Crystals that contain aluminium and their calculated band gap, density and mean nearest-neighbour distance

Calculations with LDA in SIESTA supply the band gap, density and mean nearest-neighbour distance of 7 crystals that contain aluminium, and these values make up the table below.

| crystal | structure | band gap (eV) | density (g/cm³) | mean nearest-neighbour distance (Å) |
|---|---|---|---|---|
| Al2B2AsN3 | Cm | 0.00 | 3.50 | 1.6264 |
| Al7Ni | I4/mmm | 0.00 | 3.53 | 2.6698 |
| Al3Rh2Ru | P4/mmm | 0.00 | 8.32 | 2.5427 |
| AlIn3As4 | Pmm2 | 0.23 | 5.31 | 2.5301 |
| AlBPN | P-6m2 | 0.51 | 2.48 | 1.8265 |
| Al4B3P7 | Cm | 0.69 | 2.63 | 2.1008 |
| AlN | R3m | 3.78 | 3.33 | 1.8782 |

If we separate the 3 crystals that contain nitrogen from the rest, we find a mean band gap of 1.43 eV for them and of 0.23 eV for the others. In most cases, the crystals whose density is higher are those whose band gap is smaller. One exception is AlIn3As4. Its density of 5.31 g/cm³ exceeds the 3.50 g/cm³ of Al2B2AsN3, while its band gap, at 0.23 eV, is larger than that of Al2B2AsN3, at 0.00 eV.

As a rule, LDA gives slightly too small volumes and therefore slightly too high densities.